# Calculated values: density of states near the Fermi level and work function of films that contain gold

Calculations with r2SCAN in VASP 6.6.1 supplied the density of states near the Fermi level and work function of the 19 films that contain gold shown in the table. The crystal structures were relaxed beforehand with PBE.

| crystal | crystal structure | film | DOS within 0.2 eV of the Fermi level (states/eV per atom) | work function (eV) |
|---|---|---|---|---|
| Ta2Au5(001) | – | 12 Å, Ta at the surface | 1.16 | 5.014 |
| LuAuSn(110) | half-Heusler | 7.1 Å | 0.90 | 4.315 |
| YAuSn(10-10) | P6_3mc | 4.1 Å | 0.88 | 4.406 |
| ScGaAu(11-20) | P6_3mc | 4.4 Å | 0.83 | 4.238 |
| LuAu(110) | CsCl type | 10.0 Å | 0.69 | 3.631 |
| In4CoAu(11-20) | R-3m | 4.5 Å | 0.66 | 4.122 |
| AuSb2(001) | Pa-3 | 6.8 Å | 0.61 | 4.673 |
| ScAu2(001) | I4/mmm | 17.6 Å | 0.55 | 4.809 |
| LuInAu2(110) | Heusler | 7.4 Å | 0.51 | 4.101 |
| CoAuAs2(11-20) | P-3m1 | 3.8 Å | 0.50 | 4.699 |
| Mg5Au(10-10) | R32 | 7.7 Å | 0.44 | 3.667 |
| AuSn4(001) | – | 10 Å, Sn at the surface | 0.43 | 4.459 |
| Mg2MnAu(0001) | – | 8 Å, Mn at the surface | 0.42 | 3.671 |
| In2Au5(001) | – | 12 Å, In at the surface | 0.42 | 4.446 |
| CuAuSnBi(11-20) | P3m1 | 8.9 Å | 0.42 | 4.474 |
| AgAu2Pd(11-20) | P-6m2 | 5.8 Å | 0.40 | 4.652 |
| CrAu4(110) | I4/m | 13.9 Å | 0.36 | 4.922 |
| Au3Sn8Sb4(001) | – | 10 Å, Sb at the surface | 0.36 | 4.255 |
| InAu(110) | P4/mmm | 13.4 Å | 0.31 | 4.329 |

The work function ranges from 3.631 eV for LuAu(110) to 5.014 eV for Ta2Au5(001). Knowing the work function of one of these crystals gives little indication of its density of states near the Fermi level. A close match in work function between YAuSn(10-10) (4.406 eV) and AuSn4(001) (4.459 eV) does not extend to the density of states near the Fermi level, which is 0.88 states/eV per atom and 0.43 states/eV per atom respectively.